We calculated the gap between filled and empty levels and outward shift of the neighbours of 8 point defects in crystals that contain cadmium with PBEsol, using VASP, and list them in the table.

\begin{tabular}{lrrrr}
\hline
crystal & crystal structure & defect & gap between filled and empty levels (eV) & mean outward shift of neighbours (Å) \\
\hline
Cd2PbTe2Se & Cm & Te vacancy (site 4 of 4), cell of 35 atoms & 0.7 & -0.68 \\
Cd6TeSe5 & Cm & Se vacancy (site 3 of 5), cell of 23 atoms & 0.8 & -0.21 \\
CdPb3Te2Se2 & R-3m & Se-on-Pb antisite (next to 6 Se), cell of 32 atoms & 0.3 & -0.14 \\
ZnAl4CdO8 & Cm & O vacancy (site 8 of 8), cell of 27 atoms & 2.2 & -0.10 \\
CdSnO3 & C2/m & Sn-on-Cd antisite, cell of 30 atoms & 0.5 & -0.05 \\
CdHgPI & Pmm2 & Hg vacancy, cell of 31 atoms & 0.1 & -0.02 \\
Cd3HgTe4 & Pm & Hg-on-Cd antisite (site 2 of 3), cell of 32 atoms & 0.1 & 0.01 \\
Mg2Zn2CdO5 & Cm & Zn vacancy (site 1 of 2), cell of 29 atoms & 0.0 & 0.26 \\
\hline
\end{tabular}

Crystals with a larger outward shift of the neighbours tend to have a smaller gap between filled and empty levels. One exception is the O vacancy in ZnAl4CdO8, which has a larger outward shift of the neighbours than the Te vacancy in Cd2PbTe2Se (-0.10 Å against -0.68 Å) but a larger gap between filled and empty levels (2.2 eV against 0.7 eV).